Net spin moment per atom and formation energy across crystals of three elements

VASP 6.6.1 calculations with PBE gave the net spin moment per atom and formation energy of the 7 crystals of three elements set out in the table.

| crystal | structure | net moment per atom (μB) | formation energy (eV/atom) |
|---|---|---|---|
| InFeCo2 | Heusler | 1.280 | 0.07 |
| Co2Ni3Cu2 | R3m | 0.723 | 0.03 |
| CoPd2Sb | P-3m1 | 0.000 | -0.11 |
| VCo2Pd | R-3m | 0.220 | -0.14 |
| Ta2MnFe | P4/mmm | 0.194 | -0.22 |
| Zr5FeAs3 | P6_3/mcm | 0.164 | -0.81 |
| TiVP | Pnma | 0.000 | -1.09 |

The highest formation energy in the table belongs to InFeCo2 (0.07 eV/atom), and the lowest to TiVP (-1.09 eV/atom). Where the formation energy is higher, the net spin moment per atom is mostly larger as well, though not in every case. It does not hold for CoPd2Sb against Ta2MnFe: formation energy -0.11 eV/atom against -0.22 eV/atom, but net spin moment per atom 0.000 μB against 0.194 μB, so the net spin moment per atom of CoPd2Sb is smaller. Taking only the 4 crystals that contain cobalt gives a mean formation energy of -0.04 eV/atom. The rest of the table gives -0.71 eV/atom.